The numbers below are calculated, not measured. They give work function, mean nearest-neighbour distance and density of states near the Fermi level for 7 films with (010) faces, from PBEsol runs in VASP 6.6.1.

```
crystal        crystal structure                    film  work function (eV)  mean nearest-neighbour distance (Å)  DOS within 0.2 eV of the Fermi level (states/eV per atom)
PtIr3(010)                  Pmmn                   5.8 Å                 5.6                                2.656                                                        1.4
Ni2Si(010)                  Pnma                   7.4 Å                 5.0                                2.283                                                        0.6
HfIn(010)                   Pnma                   6.1 Å                 4.4                                2.895                                                        1.1
TiVSi2(010)                 Cmmm                   8.4 Å                 4.0                                2.511                                                        0.8
MgInCd(010)                    –  9 Å, Cd at the surface                 3.8                                3.097                                                        0.6
ZrNb2CN2(010)               Immm                   4.5 Å                 3.0                                2.150                                                        0.5
Hf2CN(010)                  Pmmn                   6.8 Å                 2.9                                2.217                                                        0.2
```

Crystals with a larger work function mostly have a higher density of states near the Fermi level as well. It's a tendency, not a rule. It doesn't hold for every pair. Ni2Si(010) has a work function of 5.0 eV and TiVSi2(010) one of 4.0 eV. Still, the density of states near the Fermi level of Ni2Si(010) (0.6 states/eV per atom) is lower than that of TiVSi2(010) (0.8 states/eV per atom).